The following data cover 9 crystals of space group P2. Their minimum optical phonon frequency, bulk modulus, lattice parameter a and Poisson's ratio were calculated with PET-MAD-S 1.6, using UPET.

```
crystal      min. optical phonon at Γ (cm⁻¹)  bulk modulus (GPa)  a (Å)  Poisson's ratio
HfTiMoSi6                              133.6                 153   4.70           0.1779
AuPdSn6Bi2                              32.5                  54   6.59           0.3692
ZrTiNb4Si12                            153.2                 151   4.80           0.1657
Si4GeSn3                                60.1                  62   5.87           0.2649
Si10GeSn5                               60.0                  67   5.79           0.2610
TiTaVSi6                               146.7                 158   4.64           0.1674
ZrWGe4                                  86.6                 129   6.85           0.2133
ZrTiMoSi6                              154.8                 153   4.72           0.1851
ZnCdW2O8                                64.0                 134   4.84           0.3745
```

On the whole, a larger lattice parameter a goes with a lower bulk modulus. ZrWGe4 is an exception: its lattice parameter a is larger than that of Si4GeSn3 (6.85 Å against 5.87 Å), yet its bulk modulus is higher (129 GPa against 62 GPa).

It should be borne in mind that calculations such as these do not establish whether the crystals can be made. Several exist only on paper.